We calculated the density of states near the Fermi level and formation energy of 11 crystals of space group P3m1 with PBEsol, using Quantum ESPRESSO. The results are collected in the table. The column for mean atomic mass came from the formula alone, not from the calculations.

```
crystal    mean atomic mass (u)  DOS within 0.2 eV of the Fermi level (states/eV per atom)  formation energy (eV/atom)
CoNiMoSi6                  42.5                                                       0.31                     -0.3497
Al2BSbAs2                  56.1                                                       0.10                      0.1082
CuPd2Sb                    99.5                                                       0.46                      0.0770
Hf3Nb2                    144.3                                                       1.34                      0.2006
Al2CuPt2                  101.5                                                       0.46                     -0.6508
AlIn5Pt3                  131.8                                                       0.38                     -0.5160
SrMgCuSb2                  83.8                                                       0.45                     -0.4531
GePb4C                    152.2                                                       0.42                      0.5613
Si2GeSn                    61.9                                                       0.12                      0.1142
AlBiAsP                    85.5                                                       0.15                     -0.0157
GaNiCu                     64.0                                                       0.56                     -0.0548
```

In this table, the formation energy and the mean atomic mass showed no clear relation to each other. The formation energy was highest for GePb4C (0.5613 eV/atom) and lowest for Al2CuPt2 (-0.6508 eV/atom).